**Fermi velocity and density of states near the Fermi level of crystals of two elements**

Calculations with WC, run in FLEUR, gave the Fermi velocity and density of states near the Fermi level of 15 crystals of two elements, which are listed in the table. Before these calculations, the structures were relaxed with PBE. The mean atomic mass was taken from the chemical formula and was not calculated.

```
crystal               mean Fermi velocity (×10⁵ m/s)  mean atomic mass (u)  DOS within 0.2 eV of the Fermi level (states/eV per atom)
SnH (P4_2/mmc)                                  9.71                  59.9                                                      0.285
Al2Cu (I4/mmm)                                 11.52                  39.2                                                      0.345
Al2Pt (antifluorite)                            9.91                  83.0                                                      0.398
NaBi (P4/mmm)                                   9.64                 116.0                                                      0.404
WB (Cmcm)                                       6.57                  97.3                                                      0.409
MnGa (P4/mmm)                                   5.13                  62.3                                                      0.480
WMo (Imma)                                      7.22                 139.9                                                      0.539
MnS (rock salt)                                 5.52                  43.5                                                      0.541
WMo (Cmme)                                      7.22                 139.9                                                      0.557
GaBi (NiAs type)                                9.33                 139.4                                                      0.600
NbW (Imma)                                      6.69                 138.4                                                      0.608
WN (wurtzite)                                   3.87                  98.9                                                      0.700
CrMo2 (I4/mmm)                                  5.66                  81.3                                                      0.718
PtRu2 (I4/mmm)                                  5.31                 132.4                                                      0.905
TiW (Imma)                                      3.40                 115.9                                                      1.185
```

- Of the crystals in the table, Al2Cu had the highest Fermi velocity, at 11.52 ×10⁵ m/s, and TiW the lowest Fermi velocity, at 3.40 ×10⁵ m/s.
- The Fermi velocity and the density of states near the Fermi level mostly ran in opposite directions: crystals with a higher Fermi velocity generally showed a lower density of states near the Fermi level.
- Comparing NbW with MnGa went against the tendency: the Fermi velocity of NbW was higher (6.69 ×10⁵ m/s against 5.13 ×10⁵ m/s), yet its density of states near the Fermi level was higher (0.608 states/eV per atom against 0.480 states/eV per atom).